## Crystals of three elements: minimum direct gap, volume per atom, effective electron mass and effective hole mass

For 6 crystals of three elements we calculated the minimum direct gap, volume per atom, effective electron mass and effective hole mass with WC in ABINIT, and the results are gathered in the table below.

```
crystal                    minimum direct gap (eV)  volume per atom (Å³)  electron mass (mₑ)  hole mass (mₑ)
CaSiO3 (cubic perovskite)                    5.022                  9.06                 0.4            0.87
BaTiO3 (Amm2)                                2.450                 12.81                 0.7            1.16
PbTiO3 (Amm2)                                2.290                 12.36                 0.8            0.45
Rb2PtCl6 (Fm-3m)                             1.856                 28.23                 0.8            2.79
TaFeSb (half-Heusler)                        1.533                 17.06                 0.3            0.93
LiInTe2 (P3m1)                               0.906                 29.23                 0.3            0.37
```

The largest volume per atom in the table belongs to LiInTe2 (29.23 Å³), and the smallest to CaSiO3 (9.06 Å³). On the whole, the minimum direct gap runs against the volume per atom: where the volume per atom is larger, the minimum direct gap tends to be smaller. BaTiO3 and PbTiO3 break the pattern: BaTiO3 has the larger volume per atom of the two (12.81 Å³ versus 12.36 Å³), and still its minimum direct gap (2.450 eV) is larger than that of PbTiO3 (2.290 eV). The 3 crystals that contain oxygen have a mean volume per atom of 11.41 Å³, while the others average 24.84 Å³.